Point defects in crystals that contain lithium: defect formation energy, outward shift of the neighbours and maximum shift of a host atom

In this example we look at 6 point defects in crystals that contain lithium. For each of them the table gives the defect formation energy, outward shift of the neighbours and maximum shift of a host atom, all calculated with PET-OMat-S using UPET.

```
crystal,crystal structure,defect,defect formation energy (eV),mean outward shift of neighbours (Å),max. shift of a host atom (Å)
LiMnAs,P4/nmm,"As vacancy, cell of 23 atoms",3.1,-0.074,0.085
Li2Ga,Cmcm,"Ga-on-Li antisite (8-fold site), cell of 36 atoms",-0.3,-0.011,0.088
Na2Li4HgPb,P4/mmm,"Hg vacancy, cell of 31 atoms",1.4,0.073,0.126
Li2Si,R-3m,"Li vacancy (13-fold site), cell of 23 atoms",0.8,-0.040,0.163
KLi2PS4,I-42m,"Li-on-P antisite, cell of 32 atoms",2.5,-0.083,0.926
Li2AlGaTe4,I-4,"Al vacancy, cell of 31 atoms",2.9,-0.324,2.979
```

Reading down the column, we find that the outward shift of the neighbours is largest for the Hg vacancy in Na2Li4HgPb, at 0.073 Å, and smallest for the Al vacancy in Li2AlGaTe4, at -0.324 Å. The outward shift of the neighbours and the defect formation energy generally move in opposite directions here: where the outward shift of the neighbours is larger, the defect formation energy is usually lower. Not every pair follows the trend, however. The As vacancy in LiMnAs has a larger outward shift of the neighbours than the Li-on-P antisite in KLi2PS4, with -0.074 Å compared with -0.083 Å, but its defect formation energy of 3.1 eV is higher than the 2.5 eV of the Li-on-P antisite in KLi2PS4. All defects here are neutral, and their energies refer to atoms exchanged with the pure elements.